The table below lists the ionisation energy and electron affinity of 11 films with (11-20) faces, which we calculate with RPBE in VASP. We relax the crystal structures with PBEsol before these calculations.

\begin{tabular}{lrrrr}
\hline
crystal & crystal structure & film & ionisation energy (eV) & electron affinity (eV) \\
\hline
ScAlO3(11-20) & R3c & 5.1 Å & 6.29 & 2.5 \\
SiGeSn2(11-20) & R3m & 4.3 Å, H-capped & 4.86 & 3.1 \\
Si3Ge(11-20) & R3m & 7.8 Å, H-capped & 4.64 & 3.4 \\
GaInSb2(11-20) & P3m1 & 8.9 Å & 4.66 & 3.7 \\
GeS(11-20) & R3m & 7.5 Å & 4.76 & 3.8 \\
GaBAs2(11-20) & R3m & 3.7 Å & 5.37 & 4.0 \\
AlBSbAs(11-20) & R3m & 5.8 Å & 4.12 & 4.0 \\
MgTiAu2Ge2(11-20) & R3m & 6.4 Å & 4.26 & 4.2 \\
ZnHgSeS(11-20) & P3m1 & 10.1 Å & 5.40 & 4.2 \\
Al2AsP(11-20) & R3m & 5.9 Å & 5.37 & 5.0 \\
GaBP2(11-20) & P3m1 & 5.2 Å & 5.21 & 5.1 \\
\hline
\end{tabular}

The table places ScAlO3(11-20) at one end of the ionisation energy range, with 6.29 eV, and AlBSbAs(11-20) at the other, with 4.12 eV. We find no clear link between electron affinity and ionisation energy in these data. On average, the ionisation energy comes to 4.63 eV for the 4 crystals that contain germanium and to 5.20 eV for the rest.